### Films with (11-20) faces that contain bismuth: surface energy, work function and band gap

The table lists surface energy, work function and band gap for 8 films with (11-20) faces that contain bismuth, calculated with r2SCAN in VASP.

| crystal | crystal structure | film | surface energy (J/m²) | work function (eV) | band gap (eV) |
|---|---|---|---|---|---|
| Sc2BiP(11-20) | P6_3/mmc | 9.4 Å | 1.178 | 4.16 | 0.00 |
| AgSnBi(11-20) | R-3m | 4.5 Å | 0.490 | 4.35 | 0.00 |
| AgPtBi2(11-20) | P-3m1 | 8.9 Å | 0.670 | 4.37 | 0.00 |
| CuAuSnBi(11-20) | P3m1 | 4.4 Å | 0.511 | 4.40 | 0.00 |
| InNi3Bi(11-20) | P-6m2 | 4.3 Å | 0.759 | 4.16 | 0.00 |
| Ni2BiAs(11-20) | P-6m2 | 5.7 Å | 0.912 | 4.56 | 0.00 |
| Hf4BiAsP2(11-20) | P-6m2 | 7.5 Å | 1.622 | 4.08 | 0.00 |
| NiBi(11-20) | NiAs type | 4.1 Å | 0.566 | 3.95 | 0.00 |

The surface energy ranges from 0.490 J/m² for AgSnBi(11-20) to 1.622 J/m² for Hf4BiAsP2(11-20). Knowing the work function of a crystal in this set says little about its surface energy.